### Maximum atomic spin moment and density of states near the Fermi level of crystals that contain ruthenium

What follows is a table of maximum atomic spin moment and density of states near the Fermi level for 7 crystals that contain ruthenium, computed with LDA in FLEUR MaX-R8.1. Before these runs, all structures were relaxed with r2SCAN. Unlike the other columns, the mean atomic mass follows from the formula alone. Calculations like these do not show whether all of these crystals can actually be made, and some exist only on paper.

| crystal | max. spin moment of an atom (μB) | DOS within 0.2 eV of the Fermi level (states/eV per atom) | mean atomic mass (u) |
|---|---|---|---|
| HfRu3 (Cu3Au type) | 0.00 | 1.173 | 120 |
| CoRu3 (Pmm2) | 0.00 | 1.106 | 91 |
| NiRuGe (P4/nmm) | 0.22 | 1.422 | 77 |
| La2AlRuO6 (R-3) | 0.61 | 0.504 | 50 |
| Ba2TaRuO6 (Fm-3m) | 0.62 | 0.445 | 65 |
| AlRuBi2O6 (R-3) | 0.63 | 0.503 | 64 |
| ZrRuPb2O6 (Fm-3m) | 1.08 | 0.427 | 70 |

By and large, the maximum atomic spin moment is smaller for crystals whose density of states near the Fermi level is higher. Not every crystal follows the trend. For NiRuGe the density of states near the Fermi level is 1.422 states/eV per atom, higher than the 1.106 states/eV per atom of CoRu3, and still its maximum atomic spin moment (0.22 μB) is larger than that of CoRu3 (0.00 μB). Splitting the table, the 4 crystals that contain oxygen average 0.73 μB in maximum atomic spin moment, and the others 0.07 μB.